**Crystals that contain palladium: volume per atom and density**

We calculated the volume per atom and density of 13 crystals that contain palladium. The method was LDA, and the program was VASP. Unlike the other columns, the mean atomic mass is not computed. It is fixed by the composition.

```
crystal   structure  volume per atom (Å³)  mean atomic mass (u)  density (g/cm³)
ScPd3    Cu3Au type                 14.93                 91.05             10.1
Pd2B           Pnnm                 12.14                 74.55             10.2
CaPd5        P6/mmm                 17.00                 95.36              9.3
Cu3Pd    Cu3Au type                 11.82                 74.26             10.4
HgPd         P4/mmm                 16.63                153.50             15.3
TiPd         P4/mmm                 14.53                 77.14              8.8
Nb5Pd3       I4/mmm                 15.92                 97.97             10.2
PdTc         P4/mmm                 13.89                101.71             12.2
K2Pd         P4/mmm                 33.85                 61.54              3.0
PdPt          Fd-3m                 14.48                150.75             17.3
Au3Pd    Cu3Au type                 15.93                174.33             18.2
Cd3Pd        I4/mmm                 17.33                110.91             10.6
PdPt           R-3m                 14.44                150.75             17.3
```

- In this table, mean atomic mass and density mostly rise together. A few crystals may depart from this.
- An example against the trend is CaPd5. Its mean atomic mass of 95.36 u exceeds the 74.26 u of Cu3Pd. Its density of 9.3 g/cm³ is nonetheless lower than that of Cu3Pd, which is 10.4 g/cm³.
- CaPd5 has heavier atoms than Cu3Pd but is still the less dense crystal. This follows entirely from the room its atoms take up. The volume per atom of CaPd5 is 17.00 Å³, while that of Cu3Pd is 11.82 Å³.
- The density of Au3Pd is the highest in this set, at 18.2 g/cm³. At the other end, K2Pd has a density of 3.0 g/cm³.